Results for point defects in crystals that contain gold, density of states near the Fermi level and maximum atomic spin moment

Below are 6 point defects in crystals that contain gold with their density of states near the Fermi level and maximum atomic spin moment. The values were calculated with PBEsol, using the unnamed plane-wave code.

| crystal | crystal structure | defect | DOS within 0.4 eV of the Fermi level (states/eV per atom) | max. spin moment of an atom (μB) |
|---|---|---|---|---|
| Ni7Au | Fm-3m | Zn-doped, cell of 32 atoms | 1.477 | 0.66 |
| AuSn | NiAs type | Re-doped, cell of 32 atoms | 0.423 | 1.51 |
| In4Co7Au | P2/m | Al-doped, cell of 24 atoms | 1.155 | 1.89 |
| Cr2GaAuO4 | C2/m | 12.5% Rh, −1% biaxial strain in the (001) plane | 0.243 | 2.27 |
| Au5Sn | R32 | V-doped, cell of 24 atoms | 0.398 | 2.39 |
| CrAu7 | Fm-3m | Au-on-Cr antisite, cell of 32 atoms | 0.347 | 3.62 |

There is a tendency for the maximum atomic spin moment to be smaller in crystals whose density of states near the Fermi level is higher. Al-doped In4Co7Au and Re-doped AuSn go against this. The density of states near the Fermi level of Al-doped In4Co7Au is higher (1.155 states/eV per atom against 0.423 states/eV per atom), but its maximum atomic spin moment is larger (1.89 μB against 1.51 μB). The density of states near the Fermi level is highest for Zn-doped Ni7Au (1.477 states/eV per atom) and lowest for Cr2GaAuO4 with 12.5% Rh (0.243 states/eV per atom).